# Computed maximum atomic spin moment, transverse speed of sound, elastic constant C44 and elastic constant C12 of crystals that contain titanium

For 8 crystals that contain titanium, the table gives maximum atomic spin moment, transverse speed of sound, elastic constant C44 and elastic constant C12. The values come from PBEsol calculations run in the unnamed code.

```
crystal,structure,max. spin moment of an atom (μB),transverse speed of sound (km/s),C44 (GPa),C12 (GPa)
TiV2CN2,P-6m2,0.338,5.840,171,184.2
TiTaCN,P-6m2,0.256,3.446,48,174.8
La2TiInO6,R-3,0.573,2.696,46,155.9
MgTi2O4,spinel,0.090,3.741,69,155.5
Ti3Ni2,P-3m1,0.511,2.377,37,125.6
TiAl5AgMo,P4/mmm,0.463,3.841,86,92.3
TiCrSb2,P-3m1,2.357,2.719,102,75.0
TiMnF6,R-3,4.288,2.498,24,-16.6
```

At the top of the range in maximum atomic spin moment stands TiMnF6 with 4.288 μB. At the bottom stands MgTi2O4 with 0.090 μB. Crystals with a larger maximum atomic spin moment mostly have a lower elastic constant C12. Compare TiV2CN2 with MgTi2O4. TiV2CN2 has the larger maximum atomic spin moment, 0.338 μB against 0.090 μB, and still its elastic constant C12 of 184.2 GPa is higher than the 155.5 GPa of MgTi2O4.